# Calculated degree of spin polarisation near the Fermi level and formation energy of crystals that contain cobalt

This table contains 12 crystals that contain cobalt and their degree of spin polarisation near the Fermi level and formation energy, each calculated with PBE in GPAW 26.7.0.

```
crystal      structure  degree of spin polarisation (%)  formation energy (eV/atom)
Co2Pd             C2/m                               73                      0.0814
Fe2Co3Pd3         Pmmm                               65                     -0.0022
FeCo7             Cmm2                               64                      0.0154
FeCoNi            P2/m                               61                     -0.0320
GaCo4Bi          P-6m2                               59                      0.2956
Ta4Co2WMo       P4/mmm                               52                     -0.1106
Ga2Co3Sn2           Cm                               36                     -0.0683
Mn2CoCuGe2       P-6m2                               16                     -0.0567
Zr3Co3Si2Ge      P-62m                               10                     -0.7532
Mn7Co             Pmmm                               10                      0.0029
MnCoB8            P2/m                                4                     -0.1621
Hf2CoNi3Si4       C222                                2                     -0.7435
```

As a rule, though with exceptions, the crystals with a higher formation energy also have a higher degree of spin polarisation near the Fermi level. Mn7Co and Ta4Co2WMo run against this tendency: Mn7Co has the higher formation energy (0.0029 eV/atom against -0.1106 eV/atom), yet its degree of spin polarisation near the Fermi level is lower (10 % against 52 %). GaCo4Bi and Fe2Co3Pd3 form a further exception: GaCo4Bi has the higher formation energy (0.2956 eV/atom against -0.0022 eV/atom), yet its degree of spin polarisation near the Fermi level is lower than that of Fe2Co3Pd3 (59 % against 65 %). For the 3 crystals that contain manganese, the mean degree of spin polarisation near the Fermi level is 10 %. For the remaining crystals it is 47 %. At 73 %, the degree of spin polarisation near the Fermi level of Co2Pd is the highest in the set. That of Hf2CoNi3Si4, 2 %, is the lowest. The results do not indicate which of these crystals can actually be made. Some of them have so far only been proposed on paper.